The entries in the table are the band gaps of 10 crystals that contain niobium, computed with PBE0@PBE in GPAW 26.7.0. These calculations start from structures relaxed with PBEsol, not with the method used for the properties themselves. The mean atomic mass is simply obtained from the formula, whereas the other values come from the calculations.

| crystal | mean atomic mass (u) | band gap (eV) |
|---|---|---|
| LiNbBr6 (R-3) | 72.41 | 3.2 |
| TaNbO5 (C2/m) | 50.55 | 4.4 |
| LiNbO3 (Amm2) | 29.57 | 5.0 |
| Li3NbO8 (I-42m) | 20.14 | 5.5 |
| TaNbB2O8 (Pmma) | 35.29 | 5.7 |
| LiNbO3 (P6_3) | 29.57 | 5.8 |
| Na3NbO8 (I-42m) | 24.16 | 5.8 |
| K3NbO8 (I-42m) | 28.18 | 5.9 |
| Rb3NbO8 (I-42m) | 39.78 | 5.9 |
| Cs3NbO8 (I-42m) | 51.64 | 5.9 |

The band gap does not follow the mean atomic mass in any recognisable way here.